A comparison of change in volume per atom, distance to the site's neighbours and density of states near the Fermi level for point defects in crystals that contain tin

The table below lists the change in volume per atom, distance to the site's neighbours and density of states near the Fermi level of 14 point defects in crystals that contain tin, all of which were calculated with SCAN in VASP.

| crystal | crystal structure | defect | change in volume (%) | mean distance to neighbours (Å) | DOS within 0.4 eV of the Fermi level (states/eV per atom) |
|---|---|---|---|---|---|
| Si4Ge3Sn | P3m1 | 25% Al | 3.4 | 2.4670 | 0.23 |
| GeSn | zinc blende | 25% Al | -4.6 | 2.5113 | 0.29 |
| Sn | diamond | 12.5% Fe | -6.3 | 2.6296 | 0.42 |
| SiGeSn2 | R3m | 6.25% Sb | 0.8 | 2.6768 | 0.17 |
| AuSn | NiAs type | 25% Al | -5.6 | 2.7480 | 0.28 |
| Cu5AuSn6 | P-3m1 | 16.7% Sb | 0.9 | 2.7546 | 0.34 |
| CuSn | NiAs type | 25% Au | 5.3 | 2.7599 | 0.31 |
| Sn4As3 | R-3m | 8.33% P | -0.5 | 2.8057 | 0.32 |
| CuAuSnBi | P3m1 | Sb-doped, cell of 36 atoms | 0.2 | 2.8291 | 0.35 |
| In2Ag9Sn | P-3m1 | 25% Hg | 0.1 | 2.9569 | 0.28 |
| LiScSn | half-Heusler | Pb-doped, cell of 24 atoms | 4.0 | 2.9747 | 0.33 |
| LiPt2Sn | P6_3/mmc | Zn-doped, cell of 32 atoms | 0.1 | 3.0227 | 0.41 |
| Mg2Sn | antifluorite | Bi-doped, cell of 24 atoms | 1.2 | 3.0261 | 0.14 |
| Ag2AuSn | P3m1 | 25% Cd | 3.9 | 3.1594 | 0.31 |

The two ends of the range of density of states near the Fermi level are Sn with 12.5% Fe, with the highest density of states near the Fermi level of 0.42 states/eV per atom, and Bi-doped Mg2Sn, with the lowest density of states near the Fermi level of 0.14 states/eV per atom. Knowing the density of states near the Fermi level of a crystal in this table does not give a clear indication of its change in volume per atom. The mean density of states near the Fermi level of the other crystals is 0.32 states/eV per atom, while the 3 that contain germanium reach a mean of 0.23 states/eV per atom.